Computed maximum atomic spin moment and density of states near the Fermi level of selected crystals of space group P4/mmm that contain titanium

Calculations with LDA in VASP were carried out for 12 crystals of space group P4/mmm that contain titanium, and the resulting maximum atomic spin moment and density of states near the Fermi level are collected below.

| crystal | max. spin moment of an atom (μB) | DOS within 0.2 eV of the Fermi level (states/eV per atom) |
|---|---|---|
| TiMnPb2O6 | 2.546 | 0.16 |
| Ba2TiMnO6 | 2.545 | 0.18 |
| TiCrPb2O6 | 1.767 | 0.31 |
| TiCrCN | 1.326 | 0.82 |
| TiAl2BiO6 | 0.936 | 0.35 |
| La2TiFeO6 | 0.854 | 0.39 |
| TiAlCo2 | 0.147 | 0.82 |
| TiZnAu6 | 0.001 | 0.93 |
| MgTi | 0.000 | 1.48 |
| MgTiPt2 | 0.000 | 0.64 |
| TiTaCu2 | 0.000 | 1.14 |
| TiTaCo6 | 0.000 | 1.10 |

Crystals with a larger maximum atomic spin moment tend to have a lower density of states near the Fermi level, though not without exceptions. The tendency does not hold for TiZnAu6 compared with MgTiPt2. With maximum atomic spin moment values of 0.001 μB and 0.000 μB, their densities of states near the Fermi level are 0.93 states/eV per atom and 0.64 states/eV per atom, so the density of states near the Fermi level of TiZnAu6 is higher. The tendency is also broken by TiCrCN and La2TiFeO6: the maximum atomic spin moment is larger for TiCrCN (1.326 μB) than for La2TiFeO6 (0.854 μB), yet the density of states near the Fermi level of TiCrCN, 0.82 states/eV per atom, is higher than the 0.39 states/eV per atom found for La2TiFeO6. A mean maximum atomic spin moment of 1.730 μB is obtained for the 5 crystals that contain oxygen, compared with 0.211 μB for the rest.